For 12 crystals that contain nitrogen, I calculated the volume per atom, density and formation energy with PET-MAD-S 1.6 as implemented in UPET. The results are collected in the following table. I derived the mean atomic mass from the chemical formula, not from the calculations.

```
crystal          mean atomic mass (u)  volume per atom (Å³)  density (g/cm³)  formation energy (eV/atom)
HfNb3N4 (Pmm2)                     64                 10.87              9.8                       −1.50
Hf3Si3N8 (Imm2)                    52                 11.12              7.8                       −1.28
TaNb4N5 (I4/m)                     62                 10.86              9.5                       −1.19
Nb2VN3 (C2/m)                      46                 10.11              7.6                       −1.16
HfSi4GeN8 (I-4)                    34                 10.69              5.3                       −1.05
Al4AsN3 (Cm)                       28                 12.99              3.6                       −1.00
VWN2 (P-3m1)                       66                  9.39             11.6                       −0.78
Al3AsPN (Imm2)                     33                 17.17              3.2                       −0.69
Ba2N (R-3m)                        96                 34.14              4.7                       −0.62
Ga5AsPN3 (Cm)                      50                 14.78              5.6                       −0.36
CsN3 (I4/mcm)                      44                 34.91              2.1                        1.00
Ir2N (P6_3/mmc)                   133                 11.74             18.8                        1.01
```

There is a general tendency for the density to be higher when the mean atomic mass is higher. For Ba2N and Hf3Si3N8, the trend is reversed: Ba2N has the higher mean atomic mass of the two (96 u and 52 u), but the density of Ba2N (4.7 g/cm³) is lower than that of Hf3Si3N8 (7.8 g/cm³). Each atom of Ba2N takes up more room than an atom of Hf3Si3N8 (34.14 Å³ against 11.12 Å³). That is why Ba2N is the less dense crystal, despite its heavier atoms. Another exception concerns CsN3 and Al4AsN3. Although the mean atomic mass of CsN3 is higher (44 u compared with 28 u), its density (2.1 g/cm³) is lower than that of Al4AsN3 (3.6 g/cm³). Density is the mean atomic mass divided by the volume per atom. The volume per atom is 34.91 Å³ for CsN3 and 12.99 Å³ for Al4AsN3, so CsN3 ends up less dense even though its atoms are heavier. In this set, the density is highest for Ir2N and lowest for CsN3. These calculations do not show whether all of these crystals can be made. Some of them exist only on paper.